Minimum direct gaps were calculated for 8 crystals that contain tellurium with revPBE in GPAW and are collected below. Structures relaxed beforehand with r2SCAN. The mean atomic mass needs no calculation and is given from the formula.

| crystal | minimum direct gap (eV) | mean atomic mass (u) |
|---|---|---|
| Cd5Hg3Te8 (Pm) | 0.17 | 137 |
| Mg2ZnCd3Te6 (C222) | 1.39 | 101 |
| B2Te5 (I4/m) | 1.13 | 94 |
| SnPb3Te4 (P4/mmm) | 0.49 | 156 |
| GeSnTeSe (R3m) | 0.49 | 99 |
| Zn4Cd2SnPbTe8 (Pm) | 1.34 | 115 |
| NaAuTe4 (P2/c) | 0.87 | 122 |
| NbCu3Te2S2 (Cmm2) | 1.49 | 75 |

The largest minimum direct gap belongs to NbCu3Te2S2 (1.49 eV) and the smallest to Cd5Hg3Te8 (0.17 eV). Where the minimum direct gap is larger, the mean atomic mass is mostly lower. Mg2ZnCd3Te6 vs B2Te5: the minimum direct gap of Mg2ZnCd3Te6 is larger (1.39 eV vs 1.13 eV), its mean atomic mass higher (101 u vs 94 u). Contrary to the trend.